A table of distance to the site's neighbours, change in volume per atom and maximum gap near the Fermi level for gallium-doped crystals

Here we look at 6 gallium-doped crystals. Their distance to the site's neighbours, change in volume per atom and maximum gap near the Fermi level were calculated with r2SCAN, using the unnamed code, and are given in the table.

| crystal | crystal structure | defect | mean distance to neighbours (Å) | change in volume (%) | max. gap near the Fermi level (eV) |
|---|---|---|---|---|---|
| AlIn5AsP5 | P3m1 | Ga-doped, cell of 48 atoms | 2.461 | 0.0 | 0.86 |
| Ba2In2O5 | Ima2 | Ga-doped, cell of 36 atoms | 2.137 | −1.9 | 1.47 |
| SiC | C2/m | Ga-doped, cell of 72 atoms | 2.042 | 0.2 | 0.28 |
| CaGe2O5 | Pbam | Ga-doped, cell of 32 atoms | 1.916 | 1.0 | 3.50 |
| Bi2SiO5 | Cmc2_1 | Ga-doped, cell of 32 atoms | 1.833 | 2.1 | 2.96 |
| Si3GeO8 | C2 | Ga-doped, cell of 48 atoms | 1.811 | 1.1 | 5.24 |

- When we compare the distance to the site's neighbours with the maximum gap near the Fermi level, we see that a larger distance to the site's neighbours usually comes with a smaller maximum gap near the Fermi level.
- This does not hold for Ga-doped AlIn5AsP5 and Ga-doped SiC, though: the distance to the site's neighbours of Ga-doped AlIn5AsP5 is larger (2.461 Å compared with 2.042 Å), yet its maximum gap near the Fermi level is larger than that of Ga-doped SiC (0.86 eV compared with 0.28 eV).
- The maximum gap near the Fermi level ranges from 0.28 eV for Ga-doped SiC up to 5.24 eV for Ga-doped Si3GeO8.
- The distance to the site's neighbours is almost the same for Ga-doped Bi2SiO5 (1.833 Å) and Ga-doped Si3GeO8 (1.811 Å), while the maximum gap near the Fermi level differs clearly: 2.96 eV against 5.24 eV.